## Crystals of space group P-3m1 that contain phosphorus, calculated lattice parameter a and density

For 9 crystals of space group P-3m1 that contain phosphorus, lattice parameter a and density were calculated with r2SCAN using the unnamed code. The results are listed below.

| crystal | a (Å) | density (g/cm³) |
|---|---|---|
| Ta2NbP3 | 3.575 | 9.4 |
| CoNiAsP | 3.450 | 7.2 |
| CoNiP2 | 3.390 | 6.2 |
| Zr2PC | 3.444 | 5.9 |
| BaCd2P2 | 4.423 | 5.5 |
| Ti3PO2 | 3.169 | 5.0 |
| InBP2 | 3.173 | 4.5 |
| MgZn2P2 | 3.921 | 4.2 |
| MgBe2P2 | 3.644 | 2.4 |

BaCd2P2 has the largest lattice parameter a, 4.423 Å, and Ti3PO2 the smallest, 3.169 Å. Density does not follow lattice parameter a in any clear way across this table.